The table below gives the volumes per atom of 10 crystals with the cubic perovskite structure that contain iodine, calculated with r2SCAN in VASP 6.6.1. Unlike the other values, the mean atomic mass is fixed by the formula and was not calculated.

| crystal | volume per atom (Å³) | mean atomic mass (u) |
|---|---|---|
| RbCdI3 | 42.15 | 116 |
| KBaI3 | 60.67 | 111 |
| CsSnI3 | 48.67 | 126 |
| KMgI3 | 39.30 | 89 |
| KZnI3 | 37.02 | 97 |
| KCdI3 | 41.85 | 106 |
| NaCdI3 | 41.46 | 103 |
| SrTlI3 | 51.47 | 135 |
| NaSrI3 | 52.37 | 98 |
| NaMgI3 | 38.79 | 86 |

The largest volume per atom in the table belongs to KBaI3, at 60.67 Å³, and the smallest to KZnI3, at 37.02 Å³. There is a general tendency for a larger volume per atom to be accompanied by a higher mean atomic mass. Compare NaSrI3 with RbCdI3: the volume per atom is 52.37 Å³ for NaSrI3 and 42.15 Å³ for RbCdI3, so larger for NaSrI3, whereas the mean atomic mass of NaSrI3, 98 u, is lower than that of RbCdI3, 116 u.